**Table of outward shift of the neighbours and gap between filled and empty levels: oxygen vacancies**

Below are the outward shift of the neighbours and gap between filled and empty levels of 13 oxygen vacancies, all calculated in the unnamed plane-wave code at the PBEsol level.

```
crystal     crystal structure                                                    defect  mean outward shift of neighbours (Å)  gap between filled and empty levels (eV)
Na4SeSO8                 F222                 O vacancy (4-fold site), cell of 27 atoms                                −0.235                                      3.76
Si2GeSnO8                  P1                 O vacancy (site 6 of 8), cell of 23 atoms                                −0.303                                      3.21
Li6PBrO5                F-43m                 O vacancy (6-fold site), cell of 51 atoms                                 0.114                                      2.17
Ti3PbO8                  Cmmm  O vacancy (next to 1 O, 1 Pb and 2 Ti), cell of 23 atoms                                −0.180                                      1.57
Sc3Zn2InO8                 Cm                 O vacancy (site 5 of 8), cell of 27 atoms                                −0.072                                      1.50
LaAlO3                   R-3c                               O vacancy, cell of 39 atoms                                 0.003                                      1.44
InAgSe2O8                C2/m                 O vacancy (site 1 of 3), cell of 35 atoms                                −0.186                                      0.82
ThO2                     Pnma                 O vacancy (3-fold site), cell of 23 atoms                                 0.058                                      0.38
SrSc2O4                  Cmcm                O vacancy (next to 4 Sc), cell of 41 atoms                                 0.068                                      0.25
Mg4HfTiO8                C2/m       O vacancy (next to 1 Hf and 3 Mg), cell of 27 atoms                                −0.031                                      0.18
MoO3                   P2_1/c                 O vacancy (site 2 of 6), cell of 31 atoms                                 0.478                                      0.00
Sr2CrClO4                Pbcm                 O vacancy (site 2 of 2), cell of 31 atoms                                 0.148                                      0.00
TaGa2SbO8                Cmmm       O vacancy (next to 2 Ga and 1 Ta), cell of 23 atoms                                 0.307                                      0.00
```

Crystals with a larger outward shift of the neighbours mostly have a smaller gap between filled and empty levels. The trend fails for the O vacancy in Li6PBrO5 against the O vacancy in InAgSe2O8. With the larger outward shift of the neighbours (0.114 Å against −0.186 Å), the O vacancy in Li6PBrO5 has the larger gap between filled and empty levels (2.17 eV against 0.82 eV).